This table holds calculated elastic constant C13, maximum zone-centre phonon frequency without LO shift and minimum optical phonon frequency for 6 crystals of space group P4/mmm. The method was PET-MAD-S 1.6, run in UPET.

| crystal | C13 (GPa) | max. phonon at Γ, no LO shift (cm⁻¹) | min. optical phonon at Γ (cm⁻¹) |
|---|---|---|---|
| K2ZrWS6 | 31 | 416 | −150.0 |
| VGaPb2O6 | 122 | 693 | −408.4 |
| K2ZrWO6 | 54 | 859 | −247.2 |
| Cs2LiLaCl6 | 10 | 279 | −167.3 |
| CsGeI2F | 14 | 141 | −319.1 |
| K2ZrWSe6 | 28 | 244 | −114.4 |

The elastic constant C13 is highest for VGaPb2O6 and lowest for Cs2LiLaCl6. The values are 122 GPa and 10 GPa. In most pairs of crystals, the one with the higher maximum zone-centre phonon frequency without LO shift also has the higher elastic constant C13. K2ZrWO6 is an exception. Its maximum zone-centre phonon frequency without LO shift is higher than that of VGaPb2O6, 859 cm⁻¹ against 693 cm⁻¹. Yet its elastic constant C13 is lower, 54 GPa against 122 GPa. The elastic constant C13 falls steadily down the group: K2ZrWO6 54 GPa, K2ZrWS6 31 GPa, K2ZrWSe6 28 GPa. The phonon table lists imaginary frequencies as negative numbers. Any such value means the structure is not stable in this arrangement.